This table collects calculated net spin moments per atom for 17 crystals of four elements. The calculations were carried out in GPAW 26.7.0 with LDA. Before these calculations, the structures were relaxed using a different method, PBE. The column for mean atomic mass follows from the formula alone and did not need any calculation.

```
crystal      structure  net moment per atom (μB)  mean atomic mass (u)
Hf2TiCrN4        P-3m1                     0.284                    64
CsCrP2Se7           C2                     0.273                    73
Mn6GePbC2       P4/mmm                     0.728                    63
HfRuPb2O6         C2/m                     0.198                    79
Li2FeOsN6          R-3                     0.009                    34
ZrHf2MoO8         Amm2                     0.167                    56
Al2CoCuRu2        Cmmm                     0.217                    63
ZrHfCr2N4         Cmmm                     0.706                    54
La2MnCoSi2       P-4m2                     0.000                    75
K6CrRhF12         R-3m                     0.150                    31
Fe2Co4SiPb        R-3m                     1.130                    73
TiCoCuPt          P4mm                     0.000                    91
ScMn5Sn2C2      I4/mmm                     0.970                    58
HfV2MoO8          Cmmm                     0.320                    42
Zn2FeRu3Pb2       I4mm                     0.363                   113
Cr4InCuS8        F-43m                     0.845                    46
TiTaNb2Co8        P3m1                     0.142                    74
```

No clear trend links the mean atomic mass to the net spin moment per atom in this set of results.